**Maximum shift of a host atom and maximum atomic spin moment results for iron vacancies**

For 7 iron vacancies, the maximum shift of a host atom and maximum atomic spin moment were calculated at the PBE level in the unnamed code. The results are tabulated below.

```
crystal  crystal structure                                       defect  max. shift of a host atom (Å)  max. spin moment of an atom (μB)
BiFeO3                 R3c                 Fe vacancy, cell of 29 atoms                           0.29                               3.5
FeHgPt2             P4/mmm                 Fe vacancy, cell of 31 atoms                           0.07                               3.1
Fe2Ni               I4/mmm                 Fe vacancy, cell of 26 atoms                           0.13                               2.8
AlFe3                Fm-3m  Fe vacancy (next to 8 Fe), cell of 31 atoms                           0.13                               2.5
ScFeGe               P-62m                 Fe vacancy, cell of 26 atoms                           0.09                               2.0
Fe3Mo3N              Fd-3m   Fe vacancy (6-fold site), cell of 27 atoms                           0.16                               1.8
FeSb3                 Im-3                 Fe vacancy, cell of 31 atoms                           0.13                               1.0
```

Of all entries, the Fe vacancy in BiFeO3 had the largest maximum shift of a host atom (0.29 Å) and the Fe vacancy in FeHgPt2 the smallest (0.07 Å). The data showed no consistent trend between the maximum atomic spin moment and the maximum shift of a host atom.